Properties of crystals that contain indium: band gaps

Listed here are band gaps for 8 crystals that contain indium. The values were obtained from calculations with PBE in CP2K 2026.2. All structures had previously been relaxed using PBEsol. The mean atomic mass was obtained from the formula, not from the calculations.

```
crystal	structure	band gap (eV)	mean atomic mass (u)
In3Ag3AuSb	Pmm2	0.000	123.35
In3Sb2As	P3m1	0.000	110.48
Y2Sc2InN5	I4/mmm	0.233	45.26
In2O3	P-3m1	0.725	55.53
Ga2InN3	Cm	0.791	49.38
GaIn2B5N8	Pm	0.894	29.09
AlInS3	Cm	1.544	47.60
Zn2Al3InO8	R-3m	2.843	32.47
```

In general, the band gap is smaller where the mean atomic mass is higher. An exception is seen for Ga2InN3 and Y2Sc2InN5: Ga2InN3 has the higher mean atomic mass of the two (49.38 u against 45.26 u), yet its band gap is larger (0.791 eV against 0.233 eV).